For each of 13 point defects in crystals that contain phosphorus, the table records the distance to the site's neighbours and change in volume per atom as calculated with PBEsol in VASP.

| crystal | crystal structure | defect | mean distance to neighbours (Å) | change in volume (%) |
|---|---|---|---|---|
| GdP | rock salt | 6.25% S | 2.84 | −0.343 |
| LiFeP | P4/nmm | 12.5% Cd | 2.76 | 1.521 |
| Ga2In4As3P3 | P3m1 | 11.1% Se | 2.68 | 1.450 |
| AlP | I-4m2 | Pb-doped, −2% biaxial strain in the (001) plane, cell of 32 atoms | 2.63 | 1.567 |
| Ta2Nb4AsP5 | Imm2 | 25% Zr | 2.61 | 2.679 |
| Nb4AsP3 | C2 | 8.33% Si | 2.59 | 0.392 |
| CaAgPO4 | Cmcm | Hg-doped, cell of 28 atoms | 2.56 | 1.959 |
| Ta2Nb2AsP3 | Pmm2 | 16.7% Si | 2.55 | 0.793 |
| TaNbP2 | Pmm2 | 12.5% S | 2.52 | −0.436 |
| GaInP2 | Cm | 16.7% Hf | 2.49 | 0.198 |
| Au2P3 | C2/m | 16.7% As | 2.39 | 2.612 |
| BP | zinc blende | Ge-doped, cell of 54 atoms | 2.04 | 0.574 |
| TiPO4 | Cmcm | 25% Ge | 1.75 | 2.451 |

No consistent connection between the distance to the site's neighbours and the change in volume per atom can be seen among these crystals. Although the distance to the site's neighbours of Ta2Nb4AsP5 with 25% Zr (2.61 Å) is close to that of Nb4AsP3 with 8.33% Si (2.59 Å), the change in volume per atom is 2.679 % for the one and 0.392 % for the other.